Crystals that contain platinum and their densities of states near the Fermi level

This table covers densities of states near the Fermi level for 9 crystals that contain platinum. The numbers come from calculations. They were run in GPAW 26.7.0 with r2SCAN. Before these calculations, the structures were relaxed. The method for that step was PBEsol. The mean atomic mass is known from the formula alone. The calculations do not produce it.

| crystal | structure | DOS within 0.2 eV of the Fermi level (states/eV per atom) | mean atomic mass (u) |
|---|---|---|---|
| PtGe | Pnma | 0.23 | 133.86 |
| Ti3Pt | Pm-3n | 1.11 | 84.67 |
| FeCo2Pt | Pmm2 | 0.74 | 92.20 |
| LaInPt4 | F-43m | 0.43 | 172.34 |
| Cu2Pt | I4/mmm | 0.34 | 107.39 |
| Co2PtSi6 | Immm | 0.27 | 53.50 |
| InPt3 | Cu3Au type | 0.71 | 175.01 |
| NiPt3Si2Ge2 | Pm | 0.26 | 105.67 |
| ZrPtSiGe | Pm | 0.47 | 96.75 |

Ti3Pt has the highest density of states near the Fermi level in the table, at 1.11 states/eV per atom. PtGe has the lowest, at 0.23 states/eV per atom. In this set, the mean atomic mass does not follow the density of states near the Fermi level in any clear way. The mean density of states near the Fermi level is 0.32 states/eV per atom for the 3 crystals that contain germanium. It is 0.60 states/eV per atom for the remaining ones.